**Defect formation energy, outward shift of the neighbours and maximum shift of a host atom for a set of point defects in crystals that contain tantalum**

Here you find 11 point defects in crystals that contain tantalum. For each of them, the defect formation energy, outward shift of the neighbours and maximum shift of a host atom were calculated with r2SCAN in the unnamed code, and the table shows the results.

```
crystal    crystal structure                                                                  defect  defect formation energy (eV)  mean outward shift of neighbours (Å)  max. shift of a host atom (Å)
Ta5NbN6                   Pm                       Nb-on-Ta antisite (site 3 of 5), cell of 24 atoms                          0.00                                  0.01                           0.02
KTaO3       cubic perovskite                                             O vacancy, cell of 39 atoms                          6.56                                  0.07                           0.07
ZrTa3C4               P2_1/m                     C vacancy (next to 5 Ta and 1 Zr), cell of 31 atoms                          0.89                                  0.06                           0.09
Ta2VN3                    P3                               V vacancy (6-fold site), cell of 35 atoms                          3.59                                  0.08                           0.10
TaNb2N3                P-6m2                                            Ta vacancy, cell of 23 atoms                          4.04                                  0.08                           0.12
Ta3W2                   Fmmm                                             W vacancy, cell of 34 atoms                          4.09                                 -0.03                           0.12
TaNb3C3                  R3m  Ta vacancy, +1.5% biaxial strain in the (0001) plane, cell of 27 atoms                          4.56                                  0.01                           0.13
Zr2HfTaS8                  –                       Zr vacancy (site 1 of 2), sheet, cell of 23 atoms                          7.19                                  0.03                           0.17
Ta7Nb9                 Pm-3m                              Ta vacancy (site 1 of 3), cell of 31 atoms                          2.45                                 -0.18                           0.18
Zr2TaGe2              P4/mbm                                            Zr vacancy, cell of 39 atoms                          4.15                                 -0.09                           0.20
Ta2CN                   P3m1                                             N vacancy, cell of 35 atoms                          1.87                                 -0.08                           0.30
```

The defect formation energy does not follow the maximum shift of a host atom in any clear way here. On average, the defect formation energy is 2.38 eV for the 4 crystals that contain nitrogen. For the remaining crystals it is 4.27 eV.

All defects here carry no charge. Their energies refer to atoms exchanged with the pure elements.